Calculated band gap, volume per atom and density of 13 crystals that contain indium. Method HISS, program unnamed. The mean atomic mass is not calculated but taken from the formula.

| crystal | band gap (eV) | mean atomic mass (u) | volume per atom (Å³) | density (g/cm³) |
|---|---|---|---|---|
| YIn3C3 (P6_3/mmc) | 1.6 | 67 | 15.90 | 7.0 |
| InAg5 (P-62m) | 0.0 | 109 | 18.27 | 9.9 |
| Li2InSbSe4 (I-4m2) | 0.0 | 71 | 21.97 | 5.3 |
| InCu5 (P-62m) | 0.0 | 72 | 13.43 | 8.9 |
| AlGa4InN6 (Cmmm) | 2.1 | 42 | 9.56 | 7.3 |
| ScIn3C3 (P6_3/mmc) | 1.6 | 61 | 15.06 | 6.7 |
| InPd5 (P-62m) | 0.0 | 108 | 15.61 | 11.5 |
| LiInSe2 (I4_1/amd) | 1.5 | 70 | 21.72 | 5.3 |
| LuIn3C3 (P6_3/mmc) | 1.5 | 79 | 15.61 | 8.4 |
| GaIn6P7 (R3) | 2.0 | 70 | 24.38 | 4.7 |
| AlIn6Sb7 (R3) | 1.0 | 112 | 33.52 | 5.5 |
| In2BiAs (P-4m2) | 0.0 | 128 | 32.44 | 6.6 |
| InAs (zinc blende) | 0.8 | 95 | 27.87 | 5.7 |

InPd5 tops the table in density with 11.5 g/cm³, and GaIn6P7 comes last with 4.7 g/cm³. On the whole, the larger the volume per atom, the lower the density. For InAg5 the volume per atom is larger than for ScIn3C3 (18.27 Å³, 15.06 Å³), but the density is higher (9.9 g/cm³, 6.7 g/cm³). Density is mean atomic mass over volume per atom. For InAg5 the mass is 109 u, for ScIn3C3 only 61 u, so InAg5 is denser although each atom takes up more room.